# Calculated elastic constant C12, elastic constant C11, mean nearest-neighbour distance and Debye temperature for crystals that contain iridium

The values of elastic constant C12, elastic constant C11, mean nearest-neighbour distance and Debye temperature shown here for 11 crystals that contain iridium come from PET-OMat-S calculations carried out in UPET 0.3.1.

```
crystal               C12 (GPa)  C11 (GPa)  mean nearest-neighbour distance (Å)  elastic Debye temperature (K)
LiAl2Ir (Heusler)         118.2     169.32                                2.614                          391.6
ZnRhIrGe (F-43m)          171.0     233.49                                2.635                          263.7
Cu2RhIr (P3m1)            149.7     367.91                                2.605                          368.4
IrSn (P6/mmm)             100.7     255.17                                2.763                          282.3
Ga4FeIr3 (Im-3m)          153.5     314.27                                2.615                          341.5
In2Ir (antifluorite)       88.6     126.43                                2.781                          160.2
Ir7Sb (Fm-3m)             223.8     446.17                                2.777                          370.8
AlCuIr (P3m1)             116.0     267.76                                2.552                          330.3
Co6Ir (P-3m1)             124.4     343.65                                2.473                          442.8
NiAgIr2 (P4/mmm)          196.6     323.72                                2.692                          307.9
Al2CoIr (Heusler)         162.7     274.86                                2.550                          426.4
```

Crystals with a larger mean nearest-neighbour distance mostly show a lower Debye temperature, with some exceptions. One exception is Ir7Sb against ZnRhIrGe: Ir7Sb has the larger mean nearest-neighbour distance (2.777 Å against 2.635 Å), yet its Debye temperature is higher, at 370.8 K compared with 263.7 K. In this set, In2Ir has the lowest Debye temperature, at 160.2 K, and Co6Ir the highest Debye temperature, at 442.8 K.